Point defects in crystals that contain niobium: substitution energy, distance to the site's neighbours and density of states near the Fermi level

This data set lists the substitution energy, distance to the site's neighbours and density of states near the Fermi level of 8 point defects in crystals that contain niobium. All values were calculated with PBEsol in the unnamed code.

| crystal | crystal structure | defect | substitution energy (eV) | mean distance to neighbours (Å) | DOS within 0.4 eV of the Fermi level (states/eV per atom) |
|---|---|---|---|---|---|
| NbIr | P4/mmm | Hf-doped, cell of 32 atoms | −0.48 | 2.8483 | 0.82 |
| NbVC2 | P-6m2 | S-doped, cell of 36 atoms | −1.95 | 2.3416 | 0.74 |
| NbWMo | P3m1 | Zr-doped, cell of 27 atoms | 0.44 | 2.7898 | 0.53 |
| Ti4NbRu5 | P4/m | Ta-doped, cell of 30 atoms | 0.89 | 2.6687 | 0.50 |
| Nb5C2N3 | P-6m2 | B-doped, cell of 40 atoms | 1.36 | 2.2570 | 0.46 |
| Nb4CN2 | I-4m2 | O-doped, cell of 35 atoms | −0.92 | 2.2320 | 0.44 |
| Zr3NbN4 | Cmmm | S-doped, cell of 32 atoms | 2.43 | 2.4535 | 0.36 |
| TaNbN2 | P-6m2 | S-doped, cell of 48 atoms | 3.49 | 2.3335 | 0.20 |

On the whole, substitution energy and density of states near the Fermi level move in opposite directions: where the substitution energy is higher, the density of states near the Fermi level tends to be lower. The trend does not hold for Zr-doped NbWMo and O-doped Nb4CN2. Although Zr-doped NbWMo has the higher substitution energy of the two (0.44 eV versus −0.92 eV), its density of states near the Fermi level of 0.53 states/eV per atom is higher than that of O-doped Nb4CN2 (0.44 states/eV per atom).

Of the crystals listed, S-doped NbVC2 has the lowest substitution energy (−1.95 eV) and S-doped TaNbN2 the highest (3.49 eV). Averaged over the 4 entries that contain nitrogen, the substitution energy is 1.59 eV, compared with −0.27 eV for the rest.